### Crystals of space group R3m that contain arsenic: lattice parameter a and formation energy

For 9 crystals of space group R3m that contain arsenic, the lattice parameter a and formation energy given here were computed at the PBEsol+D3 level using SIESTA.

| crystal | a (Å) | formation energy (eV/atom) |
|---|---|---|
| Ga4SbAsP2 | 4.01 | -0.26 |
| Al4SbAsP2 | 4.02 | -0.37 |
| Al3In2As3P2 | 4.07 | -0.35 |
| AlInAsP | 4.08 | -0.34 |
| AlTlAsP | 4.13 | -0.12 |
| In6BAs7 | 4.19 | -0.04 |
| AlIn6As7 | 4.26 | -0.24 |
| GaIn6As7 | 4.26 | -0.22 |
| In4SbAsP2 | 4.30 | -0.12 |

The highest formation energy in the table belongs to In6BAs7 (-0.04 eV/atom), and the lowest to Al4SbAsP2 (-0.37 eV/atom). Crystals with a higher formation energy tend to have a larger lattice parameter a as well, although the trend is not without exceptions. The trend does not hold for AlTlAsP and AlIn6As7. Although the formation energy of AlTlAsP is higher (-0.12 eV/atom compared with -0.24 eV/atom), its lattice parameter a of 4.13 Å is smaller than the 4.26 Å of AlIn6As7. Going down the group, the formation energy grows with every step (Al4SbAsP2 -0.37 eV/atom, Ga4SbAsP2 -0.26 eV/atom, In4SbAsP2 -0.12 eV/atom). A mean formation energy of -0.28 eV/atom is found for the 5 crystals that contain aluminium, against -0.16 eV/atom for all other entries.